**Computed net spin moment per atom and density of states near the Fermi level of crystals of four elements**

The net spin moment per atom and density of states near the Fermi level of 11 crystals of four elements were calculated with rev-vdW-DF2 in VASP 6.6.1 and are gathered in the table that follows.

| crystal | net moment per atom (μB) | DOS within 0.2 eV of the Fermi level (states/eV per atom) |
|---|---|---|
| CrBiS2Br2 (Pmm2) | 0.500 | 0.245 |
| VFeBr2N2 (P-6m2) | 0.745 | 0.374 |
| MnMoAs2Cl2 (Cm) | 0.420 | 0.482 |
| CoIrBi2O6 (P4mm) | 0.165 | 0.556 |
| AlFeCl2O2 (Pmm2) | 0.677 | 0.572 |
| MnFeAsCl (Pmm2) | 0.957 | 0.585 |
| VPtTe2Se2 (P2/m) | 0.245 | 0.592 |
| NbFeTe2Se2 (P2/m) | 0.144 | 0.673 |
| V2Si3Sn2C3 (P3m1) | 0.412 | 0.712 |
| VMoP2F2 (P-6m2) | 0.109 | 0.749 |
| NbVTe2Se2 (P-6m2) | 0.153 | 0.758 |

Of the crystals in the table, NbVTe2Se2 has the highest density of states near the Fermi level, at 0.758 states/eV per atom, and CrBiS2Br2 has the lowest, at 0.245 states/eV per atom. Sorting the table by density of states near the Fermi level shows the net spin moment per atom changing in the opposite direction in most cases, if not in all. Among the crystals that break the pattern are MnFeAsCl and CrBiS2Br2, where a higher density of states near the Fermi level for MnFeAsCl (0.585 states/eV per atom against 0.245 states/eV per atom) goes with a larger net spin moment per atom (0.957 μB against 0.500 μB). The 3 crystals that contain selenium have a mean density of states near the Fermi level of 0.674 states/eV per atom, while the remaining ones average 0.534 states/eV per atom. With a density of states near the Fermi level of 0.585 states/eV per atom for MnFeAsCl and 0.592 states/eV per atom for VPtTe2Se2, the two are close in this respect, whereas the net spin moment per atom is 0.957 μB for MnFeAsCl and 0.245 μB for VPtTe2Se2.